This covers 8 single layers. For each one the table gives ionisation energy, mean nearest-neighbour distance and minimum direct gap, calculated with rSCAN in GPAW.

| crystal | ionisation energy (eV) | mean nearest-neighbour distance (Å) | minimum direct gap (eV) |
|---|---|---|---|
| AlBSb2 | 5.03 | 2.2523 | 1.2 |
| MoTe2 | 5.12 | 2.7196 | 1.1 |
| MoSe2 | 5.62 | 2.5281 | 1.5 |
| WMoS4 | 6.09 | 2.4017 | 1.8 |
| MoS2 | 6.18 | 2.4030 | 1.8 |
| GaInSeS | 6.24 | 2.5013 | 1.8 |
| PbI2 | 6.73 | 3.2576 | 3.2 |
| CdCl2 | 8.42 | 2.6436 | 4.6 |

MoTe2 has the smallest minimum direct gap here, 1.1 eV. At the other end is CdCl2, with 4.6 eV. If you sort by ionisation energy, the minimum direct gap mostly rises along with it. A higher ionisation energy tends to mean a larger minimum direct gap. The trend breaks for MoTe2 and AlBSb2. Their ionisation energies are 5.12 eV and 5.03 eV, their minimum direct gaps 1.1 eV and 1.2 eV. So MoTe2 has the higher ionisation energy but a smaller minimum direct gap. Group the crystals by whether they contain molybdenum. The 4 that do have a mean minimum direct gap of 1.6 eV. The others come to 2.7 eV.